Calculated outward shift of the neighbours and gap between filled and empty levels for point defects in crystals that contain sulfur

We calculated the outward shift of the neighbours and gap between filled and empty levels of 11 point defects in crystals that contain sulfur with r2SCAN, using VASP 6.6.1, and the results are collected in the table.

| crystal | crystal structure | defect | mean outward shift of neighbours (Å) | gap between filled and empty levels (eV) |
|---|---|---|---|---|
| TaCu3S4 | P-43m | Ta vacancy, cell of 31 atoms | -0.112 | 0.0 |
| Sn4Se3S5 | R3m | S-on-Sn antisite (next to 3 S and 3 Se), cell of 24 atoms | -0.102 | 1.0 |
| MgZn2S3 | I-4m2 | Zn-on-Mg antisite, cell of 30 atoms | -0.078 | 2.9 |
| Sb2S3 | – | Sb-on-S antisite (2-fold site), sheet, cell of 30 atoms | -0.037 | 0.8 |
| SnPbSeS | Pmm2 | Pb vacancy, cell of 31 atoms | -0.005 | 0.0 |
| CsGaS2 | C2/c | Cs vacancy, cell of 31 atoms | 0.017 | 0.0 |
| KPt2S3 | R-3m | Pt-on-S antisite, cell of 24 atoms | 0.028 | 1.3 |
| MoS2 | – | Mo-on-S antisite, sheet, cell of 36 atoms | 0.034 | 0.5 |
| PbS | rock salt | S-on-Pb antisite, cell of 32 atoms | 0.036 | 0.1 |
| ThSO | P4/nmm | O vacancy, cell of 23 atoms | 0.046 | 0.5 |
| Zn2TeS | R3m | S vacancy, cell of 27 atoms | 0.064 | 1.3 |

The outward shift of the neighbours spans from -0.112 Å for the Ta vacancy in TaCu3S4 up to 0.064 Å for the S vacancy in Zn2TeS. We see no systematic link between the outward shift of the neighbours and the gap between filled and empty levels among these crystals.